Below are 9 crystals that contain hafnium. Their volume per atom and density come from calculations with rev-vdW-DF2, run in VASP 6.6.1. One column needs no calculation at all. The mean atomic mass comes straight from the chemical formula.

```json
[
  {"crystal": "Hf2Te2SeS (P3m1)", "volume per atom (Å³)": 26.66, "density (g/cm³)": 7.51, "mean atomic mass (u)": 121},
  {"crystal": "Hf3WTe8 (Imm2)", "volume per atom (Å³)": 28.77, "density (g/cm³)": 8.37, "mean atomic mass (u)": 145},
  {"crystal": "HfSnS4 (P2/m)", "volume per atom (Å³)": 22.64, "density (g/cm³)": 5.20, "mean atomic mass (u)": 71},
  {"crystal": "HfTe2 (Pa-3)", "volume per atom (Å³)": 29.45, "density (g/cm³)": 8.15, "mean atomic mass (u)": 145},
  {"crystal": "Hf2Mo2Te7Se (Pm)", "volume per atom (Å³)": 26.96, "density (g/cm³)": 7.81, "mean atomic mass (u)": 127},
  {"crystal": "Hf2Si4Ge3C3 (P3m1)", "volume per atom (Å³)": 16.15, "density (g/cm³)": 6.20, "mean atomic mass (u)": 60},
  {"crystal": "Hf2Si3C5 (R3m)", "volume per atom (Å³)": 12.53, "density (g/cm³)": 6.64, "mean atomic mass (u)": 50},
  {"crystal": "HfWS4 (P3m1)", "volume per atom (Å³)": 20.03, "density (g/cm³)": 6.78, "mean atomic mass (u)": 82},
  {"crystal": "Hf2MoTe3S3 (Cm)", "volume per atom (Å³)": 23.74, "density (g/cm³)": 7.24, "mean atomic mass (u)": 104}
]
```

The density is highest for Hf3WTe8 (8.37 g/cm³) and lowest for HfSnS4 (5.20 g/cm³). Compare the columns for mean atomic mass and density. Where the mean atomic mass is higher, the density is mostly higher too. HfSnS4 and Hf2Si3C5 go against this tendency. HfSnS4 has the higher mean atomic mass of the two (71 u and 50 u), but its density of 5.20 g/cm³ is lower than that of Hf2Si3C5, which is 6.64 g/cm³. The heavier atoms of HfSnS4 would, on their own, raise its density. Its volume per atom, however, is 22.64 Å³, while that of Hf2Si3C5 is 12.53 Å³. Density is mass divided by volume, so the larger volume makes HfSnS4 the less dense of the two. For the density, a mean of 7.82 g/cm³ holds for the 5 crystals that contain tellurium, and a mean of 6.21 g/cm³ for the others.